The table below lists the formation energy, density and mean nearest-neighbour distance of 11 crystals that contain tantalum, as they were calculated with r2SCAN in GPAW. Unlike the other columns, the mean atomic mass was not calculated but taken from the chemical formula.

| crystal | formation energy (eV/atom) | density (g/cm³) | mean nearest-neighbour distance (Å) | mean atomic mass (u) |
|---|---|---|---|---|
| Ta3Te4 (P6_3/m) | −0.362 | 9.6 | 2.81 | 150.46 |
| TaNbO4 (Pmmm) | −2.789 | 8.0 | 2.00 | 56.31 |
| Ta3Ga (Cmmm) | −0.107 | 14.6 | 2.78 | 153.14 |
| Ta3NbW2C6 (P-62m) | −0.254 | 13.4 | 2.23 | 89.63 |
| Na3TaS4 (P-43m) | −1.310 | 1.9 | 2.48 | 47.27 |
| LaTaO4 (Cmmm) | −3.243 | 7.2 | 2.05 | 63.98 |
| ZrTa2NbN4 (Cmmm) | −1.248 | 11.4 | 2.21 | 75.26 |
| Ti2TaNbSi4 (Pmmm) | −0.431 | 6.6 | 2.58 | 60.24 |
| HfTaC2 (Cm) | −0.964 | 13.5 | 2.26 | 95.87 |
| HfTa2NbV2C4 (Pc) | −0.659 | 10.6 | 2.14 | 78.32 |
| TaNbAl6 (P4/mmm) | −0.431 | 5.8 | 2.71 | 54.47 |

Where the density was higher, the mean atomic mass was mostly higher too. This did not hold for Ta3NbW2C6 and Ta3Te4. The density of Ta3NbW2C6 was higher (13.4 g/cm³ against 9.6 g/cm³), while its mean atomic mass was lower (89.63 u against 150.46 u). The lower density of Ta3Te4 came from the space its atoms occupied. Its volume per atom of 26.06 Å³ exceeded the 11.11 Å³ of Ta3NbW2C6 by enough to outweigh the heavier atoms of Ta3Te4, as density is the mean atomic mass divided by that volume. The density ranged from 1.9 g/cm³ for Na3TaS4 to 14.6 g/cm³ for Ta3Ga. Splitting the table into the 3 crystals that contain carbon and the rest gave mean values of the density of 12.5 g/cm³ and 8.1 g/cm³, respectively.